# Summary of electron affinity, surface energy, mean nearest-neighbour distance and ionisation energy in films that contain tin

PBE calculations in GPAW give the electron affinity, surface energy, mean nearest-neighbour distance and ionisation energy shown below for 10 films that contain tin.

| crystal | crystal structure | film | electron affinity (eV) | surface energy (J/m²) | mean nearest-neighbour distance (Å) | ionisation energy (eV) |
|---|---|---|---|---|---|---|
| SnPbTeS(010) | Cm | 4.4 Å | 3.436 | 0.1 | 2.74 | 4.711 |
| Ge2SnTe2Se(11-20) | P3m1 | 4.2 Å | 3.940 | 0.2 | 2.73 | 4.769 |
| Sn2SeS(11-20) | R-3m | 8.4 Å | 3.685 | 0.1 | 2.69 | 4.609 |
| Li2MgGe2Sn(11-20) | R3m | 4.5 Å | 3.526 | 0.5 | 2.68 | 3.900 |
| TiSnS4(110) | Imma | 5.1 Å | 5.183 | 0.2 | 2.37 | 6.058 |
| Cd2SnO4(010) | Pbam | 15.2 Å | 5.370 | 0.8 | 2.13 | 5.865 |
| SnO2(100) | rutile | 4.8 Å | 6.224 | 1.1 | 2.03 | 8.030 |
| ZnSnO3(0001) | R-3 | 9.5 Å | 4.855 | 0.3 | 2.00 | 6.865 |
| Si2GeSnC2(11-20) | P3m1 | 5.3 Å | 4.422 | 0.9 | 1.98 | 4.515 |
| GeSnO4(100) | I-4m2 | 5.9 Å | 5.267 | 0.8 | 1.91 | 6.428 |

For the 3 entries that contain sulfur, the mean surface energy comes to 0.1 J/m², compared with 0.7 J/m² for the rest. A higher surface energy mostly goes with a smaller mean nearest-neighbour distance. One case against the tendency is SnO2(100) versus GeSnO4(100): surface energy 1.1 J/m² against 0.8 J/m², but mean nearest-neighbour distance 2.03 Å against 1.91 Å, so the mean nearest-neighbour distance of SnO2(100) is larger.